Results of a calculation of volume per atom and density for crystals of space group P422

The following table gives calculated values of volume per atom and density for 9 crystals of space group P422. The calculations were carried out in VASP at the r2SCAN level. The mean atomic mass listed for each crystal follows from its formula alone and does not come from the calculations.

```
crystal     mean atomic mass (u)  volume per atom (Å³)  density (g/cm³)
Cr8B3C                      38.4                   9.1              7.0
ZrHfTi2O8                   41.1                  10.4              6.5
Al8Co2NiPt                  49.0                  14.4              5.7
Nb8FeCoSi2                  76.2                  15.9              7.9
Nb8Ni2SiSn                  84.0                  16.8              8.3
TaNbSe8                     90.6                  22.9              6.6
KNa3In4Te8                  99.3                  32.7              5.0
In8Cu2AgAu                 112.5                  21.0              8.9
TaNbTe8                    129.5                  30.3              7.1
```

Crystals with a higher mean atomic mass tend to have a larger volume per atom as well, although the trend is not strict. An exception to the trend appears when In8Cu2AgAu is compared with TaNbSe8. The mean atomic mass of In8Cu2AgAu, 112.5 u, is higher than that of TaNbSe8, 90.6 u, and still its volume per atom is smaller, 21.0 Å³ against 22.9 Å³. The calculated volume per atom reaches its largest value for KNa3In4Te8, namely 32.7 Å³, and its smallest for Cr8B3C, namely 9.1 Å³.